### Exercise: maximum shift of a host atom, defect formation energy and outward shift of the neighbours for a set of tellurium vacancies in crystals that contain selenium

For this exercise, the maximum shift of a host atom, defect formation energy and outward shift of the neighbours of 13 tellurium vacancies in crystals that contain selenium were calculated with rVV10, using the unnamed code, and collected in the table below.

| crystal | crystal structure | defect | max. shift of a host atom (Å) | defect formation energy (eV) | mean outward shift of neighbours (Å) |
|---|---|---|---|---|---|
| Ge4TeSe2S | Pm | Te vacancy, cell of 31 atoms | 0.6 | 1.6 | -0.552 |
| Ge4SnTe4Se | R3m | Te vacancy (site 2 of 4), cell of 29 atoms | 0.3 | 2.4 | -0.307 |
| WMo3Te7Se | P3m1 | Te vacancy (site 7 of 7), cell of 35 atoms | 0.3 | 2.4 | -0.258 |
| Ge3SnTeSe3 | Pm | Te vacancy, cell of 31 atoms | 0.5 | 1.8 | -0.249 |
| GeSb2Te2Se2 | R3m | Te vacancy (next to 3 Sb), cell of 27 atoms | 0.4 | 1.5 | -0.180 |
| W2TeSe3 | P-3m1 | Te vacancy, cell of 35 atoms | 0.2 | 1.8 | -0.162 |
| GeSb2Te3Se | R3m | Te vacancy (next to 6 Sb), −1.5% biaxial strain in the (0001) plane, cell of 27 atoms | 0.7 | 1.4 | -0.149 |
| Ge2Sb4Te7Se | Cm | Te vacancy (site 5 of 7), cell of 27 atoms | 0.3 | 1.4 | -0.136 |
| Mo4Te5Se3 | Cm | Te vacancy (site 3 of 5), cell of 23 atoms | 0.1 | 2.6 | -0.091 |
| Mo2Te2SeS | Cm | Te vacancy (site 1 of 4), cell of 23 atoms | 0.1 | 2.4 | -0.084 |
| W3MoTe4Se4 | Pm | Te vacancy (site 2 of 4), cell of 23 atoms | 0.1 | 2.5 | -0.077 |
| Zr3Te2Se4 | P3m1 | Te vacancy (site 1 of 2), cell of 35 atoms | 0.1 | 2.8 | 0.068 |
| Mo2Te3Se | P3m1 | Te vacancy (site 2 of 6), cell of 35 atoms | 1.8 | 1.8 | 0.487 |

On the whole, the defect formation energy was lower where the maximum shift of a host atom was larger. Comparing the Te vacancy in Mo2Te3Se with the Te vacancy in Ge2Sb4Te7Se gave a counterexample. The maximum shift of a host atom of the Te vacancy in Mo2Te3Se, 1.8 Å, was larger than that of the Te vacancy in Ge2Sb4Te7Se, 0.3 Å, whereas its defect formation energy, 1.8 eV, was higher than the 1.4 eV found for the Te vacancy in Ge2Sb4Te7Se. The defects carried no charge. Their energies assumed that atoms were exchanged with the pure elements.